Overview of shear modulus and density in crystals of space group Cmmm

For this table we calculated the shear modulus and density of 6 crystals of space group Cmmm, using PBEsol as implemented in GPAW.

```
crystal	shear modulus (GPa)	density (g/cm³)
AgMo	58	10.7
SnPb3Se4	30	7.9
Ti2AlGa	72	5.2
Al3In	17	4.4
MgFeF4	33	3.7
Mg3ZnS2O2	63	3.5
```

Among the crystals in the table, AgMo has the highest density at 10.7 g/cm³, and Mg3ZnS2O2 has the lowest at 3.5 g/cm³. For these crystals, density and shear modulus vary largely independently of each other.